Below are calculated values of mean nearest-neighbour distance and band gap for 18 single layers that contain selenium. All calculations used r2SCAN+D3(BJ) in the unnamed plane-wave code.

```
crystal,mean nearest-neighbour distance (Å),band gap (eV)
LaNdSe6,2.89,0.0
Sb4Te3Se2S,2.87,0.8
ScSbTe2Se,2.85,1.2
ScBiTeSe2,2.83,1.1
Zr2Te3Se,2.82,0.0
ScSbTeSe2,2.81,0.9
ScAsTeSe2,2.73,0.5
Sn4Se7S,2.67,1.1
Sn4Se5S3,2.63,1.2
Nb3ReSe8,2.56,0.2
GaInSe2,2.51,2.0
Sc4SeS5,2.48,1.6
NbWSe2S2,2.46,0.0
TiPt2Se3S3,2.45,0.3
NbWSeS3,2.44,0.0
Mo2SeS3,2.42,1.7
W2MoSeS5,2.41,1.8
SiSeS,2.37,1.0
```

For the 3 crystals that contain niobium, the mean band gap is 0.1 eV, compared with 1.0 eV for the others. For these crystals, the band gap is not a useful indicator of the mean nearest-neighbour distance.